### A table of net spin moment per atom and density of states near the Fermi level for crystals of two elements

The net spin moment per atom and density of states near the Fermi level of 17 crystals of two elements were calculated with r2SCAN in VASP 6.6.1, and the results are collected in the following table. The crystal structures used here had been relaxed beforehand with another method, PBE. The mean atomic mass in the table is not a result of the calculations but follows directly from the formula.

| crystal | structure | mean atomic mass (u) | net moment per atom (μB) | DOS within 0.2 eV of the Fermi level (states/eV per atom) |
|---|---|---|---|---|
| Fe2Co | Fmmm | 56.87 | 2.434 | 0.4 |
| MnNi | CsCl type | 56.82 | 2.379 | 0.5 |
| Fe3Sn | P6_3/mmc | 71.56 | 1.964 | 0.5 |
| AlCo3 | P-3m1 | 50.95 | 1.277 | 0.6 |
| Fe7Co | Im-3m | 56.23 | 2.523 | 0.7 |
| CrSe | wurtzite | 65.48 | 2.000 | 0.7 |
| Fe2Pt | CdI2 type | 102.26 | 2.094 | 0.8 |
| Fe2Pd3 | I4/mmm | 86.19 | 1.498 | 0.8 |
| Fe2O3 | R-3c | 31.94 | 0.972 | 0.8 |
| Co5Pd | P-6m2 | 66.85 | 1.555 | 0.8 |
| CuRh2 | I4/mcm | 89.79 | 0.775 | 0.9 |
| FeNi | R-3m | 57.27 | 1.744 | 0.9 |
| Co4N | Pm-3m | 49.95 | 1.354 | 1.0 |
| Fe3Ni | Cu3Au type | 56.56 | 2.283 | 1.0 |
| FeSb | NiAs type | 88.80 | 0.986 | 1.1 |
| Ni3Pd | Cu3Au type | 70.62 | 0.692 | 1.3 |
| NiPd | P-3m1 | 82.56 | 0.566 | 1.6 |

Of all the crystals in the table, Fe7Co has the largest net spin moment per atom, 2.523 μB, and NiPd the smallest, 0.566 μB. As a rule, though not without exceptions, a higher density of states near the Fermi level goes together with a smaller net spin moment per atom in this table.

A case that runs against it is Fe3Ni, whose density of states near the Fermi level of 1.0 states/eV per atom exceeds the 0.6 states/eV per atom of AlCo3, while its net spin moment per atom of 2.283 μB is larger than the value for AlCo3, 1.277 μB. The 4 crystals that contain palladium have a mean net spin moment per atom of 1.078 μB, while the others average 1.753 μB.